**Calculated formation energy and net spin moment per atom of crystals of three elements**

The table below lists the formation energy and net spin moment per atom of 10 crystals of three elements, calculated with PBE in GPAW 26.7.0. Keep in mind that the mean atomic mass comes from the formula alone, not from the calculations.

```
crystal   structure  formation energy (eV/atom)  mean atomic mass (u)  net moment per atom (μB)
CdFeCo2     Heusler                        0.24                 71.53                       1.4
Co2IrRu      P4/mmm                        0.09                102.79                       0.5
Fe2Co7Pd       P3m1                        0.08                 63.06                       1.7
NbMn2Al     Heusler                       -0.28                 57.44                       0.5
MnCrS4         Cmmm                       -0.41                 39.20                       0.8
Mn3CoSi4         R3                       -0.47                 42.01                       0.2
Al2CoNi        P2/m                       -0.61                 42.90                       0.0
Na2IrO3        C2/m                       -1.19                 47.70                       0.2
MgMn2O4        Fddd                       -1.94                 28.31                       0.0
VWO4          I-4m2                       -2.05                 49.80                       0.4
```

Averaged over the 3 crystals that contain oxygen, the net spin moment per atom is 0.2 μB. For the rest it is 0.7 μB. The formation energy and the net spin moment per atom broadly follow each other in this table: where one is higher, the other is mostly larger. Against the tendency, the net spin moment per atom of Al2CoNi is smaller than that of VWO4 (0.0 μB against 0.4 μB), even though Al2CoNi has the higher formation energy (-0.61 eV/atom against -2.05 eV/atom).